## Calculated substitution energy and change in volume per atom for point defects in crystals that contain copper

Here we look at 8 point defects in crystals that contain copper. Their substitution energy and change in volume per atom were calculated with PBEsol in the unnamed code and are given in the table.

| crystal | crystal structure | defect | substitution energy (eV) | change in volume (%) |
|---|---|---|---|---|
| Cu2GeS3 | Imm2 | Cl-doped, cell of 30 atoms | 0.444 | 1.73 |
| Cu3SbSe4 | I-42m | Hf-doped, cell of 32 atoms | -2.354 | -0.66 |
| Al5FeCu4 | P4/mmm | Ru-doped, cell of 40 atoms | -0.584 | 0.87 |
| Al2CuAgTe4 | I-4 | Bi-doped, cell of 32 atoms | 1.560 | 0.50 |
| CdCuAgSiS4 | I-4 | Au-doped, cell of 32 atoms | 1.628 | -0.78 |
| SrYCuSe3 | Cmcm | Mn-doped, cell of 36 atoms | 0.940 | 0.35 |
| CuAgHgGeTe4 | I-4 | Cd-doped, cell of 40 atoms | -0.380 | -0.01 |
| GaCuSe2 | I-42d | Tl-doped, cell of 32 atoms | 1.194 | 2.10 |

Sorting by change in volume per atom leaves the substitution energy without a clear pattern. All defects are neutral, and their energies refer to atoms exchanged with the pure elements.